## Exercise: mean nearest-neighbour distance, Poisson's ratio and shear modulus for a set of crystals of two elements

The mean nearest-neighbour distance, Poisson's ratio and shear modulus of 9 crystals of two elements appear in the table that follows. They come from calculations with MACE-MPA-0+D3(BJ), carried out in MACE 0.3.16.

| crystal | mean nearest-neighbour distance (Å) | Poisson's ratio | shear modulus (GPa) |
|---|---|---|---|
| TiO2 (P4_2/mnm) | 1.95 | 0.29 | 99.84 |
| TiO2 (fluorite) | 2.08 | 0.33 | 97.16 |
| Y2O3 (R-3c) | 2.24 | 0.31 | 59.73 |
| TiO2 (I4_1/amd) | 1.95 | 0.36 | 54.64 |
| GaAs (wurtzite) | 2.46 | 0.30 | 34.67 |
| MgTe (rock salt) | 2.94 | 0.26 | 26.87 |
| ThS3 (P2_1/m) | 2.47 | 0.32 | 18.57 |
| Ga2S5 (C2/m) | 2.27 | 0.26 | 17.67 |
| CsF (rock salt) | 3.01 | 0.30 | 10.86 |

Crystals with a higher shear modulus tend, on the whole, to have a smaller mean nearest-neighbour distance. Compare MgTe with Ga2S5. The shear modulus of MgTe is higher (26.87 GPa against 17.67 GPa), while its mean nearest-neighbour distance is larger (2.94 Å against 2.27 Å).